The table below lists outward shift of the neighbours and maximum shift of a host atom for 9 point defects in crystals that contain rhenium, calculated with SevenNet-l3i5 in SevenNet.

| crystal | crystal structure | defect | mean outward shift of neighbours (Å) | max. shift of a host atom (Å) |
|---|---|---|---|---|
| Re7B3 | P6_3mc | Re vacancy (site 3 of 3), cell of 39 atoms | -0.2 | 0.25 |
| ReTeS | F-43m | S-on-Te antisite, cell of 24 atoms | -0.1 | 0.14 |
| Re2C | P6_3/mmc | C vacancy, cell of 23 atoms | 0.0 | 0.05 |
| Re2W | P-3m1 | W vacancy, cell of 23 atoms | 0.0 | 0.24 |
| Li2IrReO6 | R3 | Ir-on-Li antisite (site 1 of 2), cell of 40 atoms | 0.0 | 0.13 |
| AlRe2 | I4/mmm | Al-on-Re antisite, cell of 27 atoms | 0.0 | 0.23 |
| Re3MoO12 | P4/mmm | Mo-on-Re antisite (site 2 of 2), cell of 32 atoms | 0.0 | 0.01 |
| NbReWS6 | – | S vacancy (next to 2 Nb and 1 W), sheet, cell of 26 atoms | 0.1 | 0.17 |
| ReWO6 | P4/mmm | O vacancy (next to 1 Re and 1 W), cell of 31 atoms | 0.1 | 0.17 |

Sorted by maximum shift of a host atom, the outward shift of the neighbours values are scattered without a clear pattern.